Here are 12 crystals that contain selenium, and for each one we've got the static permittivity and birefringence, computed with PBEsol using the unnamed plane-wave code.

```
crystal	structure	static relative permittivity	birefringence, extraordinary less ordinary index
CaSe	zinc blende	6.4	0.0000
CaSe	P6_3/mmc	8.0	0.2073
LiAgB2Se4	I-4	9.6	-0.0685
LiGaSe2	I-42d	8.7	0.0974
LiAl2AgSe4	I-4	8.4	-0.0164
MgSe	NiAs type	15.5	0.0002
MgSe	zinc blende	7.2	0.0000
BeSe	zinc blende	7.7	0.0000
MgSe	rock salt	17.5	0.0000
MgSe	P4_2/mnm	7.0	-0.0047
Al2CdSe4	I-4	9.3	-0.0210
Na3TaSe3S	R3m	3.3	-0.0200
```

The highest birefringence in the table belongs to CaSe (P6_3/mmc), at 0.2073, and the lowest to LiAgB2Se4, at -0.0685. As far as this table goes, birefringence and static permittivity look unrelated.